**Crystals of two elements, density of states near the Fermi level and maximum atomic spin moment**

For 9 crystals of two elements I calculated the density of states near the Fermi level and maximum atomic spin moment with WC, running the calculations in Quantum ESPRESSO 7.5. The table lists the results.

```
crystal             DOS within 0.2 eV of the Fermi level (states/eV per atom)  max. spin moment of an atom (μB)
CoNi (P4/mmm)                                                            1.08                              1.77
CoO (P4_2/mmc)                                                           1.09                              0.38
FeRh (CsCl type)                                                         0.95                              3.21
CoPt (R-3m)                                                              1.01                              1.94
NiPt (R-3m)                                                              1.47                              0.80
FeO (rock salt)                                                          0.62                              3.41
AlFe3 (Cu3Au type)                                                       0.53                              2.34
CoNi2 (CdI2 type)                                                        1.16                              1.76
MnNi (CsCl type)                                                         0.76                              3.36
```

As a rule, the maximum atomic spin moment is smaller where the density of states near the Fermi level is higher, though not in every case. Against this tendency, the maximum atomic spin moment of MnNi (3.36 μB) is larger than that of AlFe3 (2.34 μB), although MnNi has a higher density of states near the Fermi level (0.76 states/eV per atom against 0.53 states/eV per atom).